Here we look at 12 crystals that contain antimony. Their shear modulus, elastic constant C12, formation energy and elastic constant C11 were calculated with PET-OMAD-S in UPET and are given in the table.

| crystal | shear modulus (GPa) | C12 (GPa) | formation energy (eV/atom) | C11 (GPa) |
|---|---|---|---|---|
| Tl3SbSe3 (R3m) | 9 | 13.5 | -0.2959 | 36 |
| In6Sb5P (P-3m1) | 17 | 34.4 | 0.0088 | 81 |
| In3SbAs2 (I-4m2) | 22 | 23.0 | -0.1427 | 83 |
| InBSb2 (R3m) | 23 | 33.0 | 0.4116 | 72 |
| Mg4GaSb (R-3m) | 28 | 25.2 | -0.2394 | 80 |
| Al4SbAsN2 (P-42m) | 31 | 60.3 | -0.4691 | 169 |
| Ga5Sb2As2P (R3m) | 33 | 34.5 | -0.2104 | 106 |
| Ga3SbAsP (P3m1) | 34 | 37.7 | -0.2316 | 110 |
| Mo6SbSe8 (R-3) | 35 | 36.6 | -0.4659 | 96 |
| Ga4SbAs3 (I-42m) | 37 | 42.4 | -0.2518 | 93 |
| Ga4SbAs2P (I-42m) | 39 | 44.2 | -0.2722 | 99 |
| Re3Sb2S3 (P-62m) | 66 | 180.0 | 0.2499 | 316 |

The highest formation energy belongs to InBSb2 (0.4116 eV/atom). The lowest formation energy belongs to Al4SbAsN2 (-0.4691 eV/atom). In this table the elastic constant C12 and the formation energy are not related in any clear way. The 3 crystals that contain indium have a mean formation energy of 0.0926 eV/atom, the others one of -0.2429 eV/atom.